**Calculated volume per atom and density of crystals of four elements**

For 17 crystals of four elements, the volume per atom and density given below were calculated with rVV10 in VASP. Unlike the other columns, the mean atomic mass comes from the formula, not from the calculations.

```
crystal      structure  volume per atom (Å³)  density (g/cm³)  mean atomic mass (u)
Pb4Te2SeS           Pm                  33.5              7.4                149.38
In2GeSb2Te7       P3m1                  32.5              6.1                119.92
InSbTe2Se          R3m                  31.5              6.0                114.15
ScInTe2Se          R3m                  29.9              5.5                 98.79
W3SnSe4S4        P-6m2                  21.2              7.3                 92.86
ReMo3Te4S4        P3m1                  22.0              7.0                 92.73
WMo3Te4S4         P3m1                  22.3              6.9                 92.53
ReW3TeS7          P3m1                  19.4              7.8                 90.81
Ca2In2SbAs        P4mm                  30.3              4.6                 84.41
WMoSe2S2          P3m1                  20.0              7.0                 83.64
GeSnSe2S2         P3m1                  23.7              4.8                 68.90
ReMo3TeS7         P3m1                  19.2              5.9                 68.84
Mg3Sb2As2P2       Cmm2                  27.8              3.5                 58.69
K2ZnCdP2         P-6m2                  26.7              3.3                 52.99
MgGe2SnO4         Amm2                  16.6              4.4                 44.03
MnAlCl2O2         Pmm2                  15.8              3.2                 30.80
FeNiH4O4          P2/m                   8.1              3.7                 18.26
```

Ordered by volume per atom, the crystals fall roughly into the same order of mean atomic mass. K2ZnCdP2 is an exception: its volume per atom is larger than that of ReW3TeS7 (26.7 Å³ against 19.4 Å³), yet its mean atomic mass is lower (52.99 u against 90.81 u). Comparing Mg3Sb2As2P2 with W3SnSe4S4 gives a further deviation, since Mg3Sb2As2P2 combines the larger volume per atom (27.8 Å³, against 21.2 Å³ for W3SnSe4S4) with the lower mean atomic mass (58.69 u, against 92.86 u). At the top of the volume per atom scale stands Pb4Te2SeS with 33.5 Å³, at the bottom FeNiH4O4 with 8.1 Å³. The 3 crystals that contain oxygen have a mean volume per atom of 13.5 Å³, the others one of 25.7 Å³.